**Data for crystals that contain carbon: onset of strong absorption, mean nearest-neighbour distance and median optical transition energy**

The following table contains calculated values of the onset of strong absorption, mean nearest-neighbour distance and median optical transition energy for 6 crystals that contain carbon. The calculations were carried out in GPAW 26.7.0 with PBEsol. The values of the mean atomic mass follow directly from the chemical formula and are not calculated results.

```
crystal            mean atomic mass (u)  onset of absorption above 10 per μm (eV)  mean nearest-neighbour distance (Å)  median optical transition energy (eV)
CuTeCN (P6_3mc)                   54.29                                     2.708                                1.568                                   4.46
CuCSN (P6_3mc)                    30.41                                     3.073                                1.472                                   4.96
GeCO4 (I-4)                       24.77                                     5.374                                1.458                                  10.42
SiC (zinc blende)                 20.05                                     4.567                                1.890                                   7.08
Mg2C3 (Pnnm)                      16.93                                     2.921                                1.674                                   4.62
SiC2N4 (Pn-3m)                    15.45                                     4.326                                1.275                                   5.93
```

The order of the crystals by onset of strong absorption is identical to their order by median optical transition energy, without exception. Averaged over the 3 crystals that contain nitrogen, the median optical transition energy is 5.12 eV, and averaged over the others, 7.37 eV.